# Crystals of four elements: volume per atom, density and maximum zone-centre phonon frequency without LO shift

I calculated the volume per atom, density and maximum zone-centre phonon frequency without LO shift of 7 crystals of four elements with GFN1-xTB, using tblite, and collected the results in the table below. The mean atomic mass is not a result of the calculations. It follows directly from each formula.

| crystal | volume per atom (Å³) | mean atomic mass (u) | density (g/cm³) | max. phonon at Γ, no LO shift (cm⁻¹) |
|---|---|---|---|---|
| Ga2In2BiAs3 (P3m1) | 28.39 | 100.35 | 5.87 | 230 |
| TaWMo2Se8 (P-6m2) | 19.35 | 99.04 | 8.50 | 300 |
| In4SbAs2P (Cm) | 28.40 | 95.23 | 5.57 | 331 |
| Al3Ga2BiAs4 (R3m) | 25.12 | 72.91 | 4.82 | 318 |
| B4As2PN (Pmm2) | 14.45 | 29.76 | 3.42 | 1108 |
| AlB3PN3 (Imm2) | 11.13 | 16.55 | 2.47 | 1148 |
| AlB7P2N6 (Pm) | 11.96 | 15.54 | 2.16 | 1766 |

Crystals with a higher maximum zone-centre phonon frequency without LO shift mostly have a lower mean atomic mass. Against this tendency, the mean atomic mass of In4SbAs2P (95.23 u) is higher than that of Al3Ga2BiAs4 (72.91 u), although In4SbAs2P has a higher maximum zone-centre phonon frequency without LO shift (331 cm⁻¹ against 318 cm⁻¹). The mean maximum zone-centre phonon frequency without LO shift comes to 1341 cm⁻¹ over the 3 crystals that contain boron, and to 295 cm⁻¹ over all others.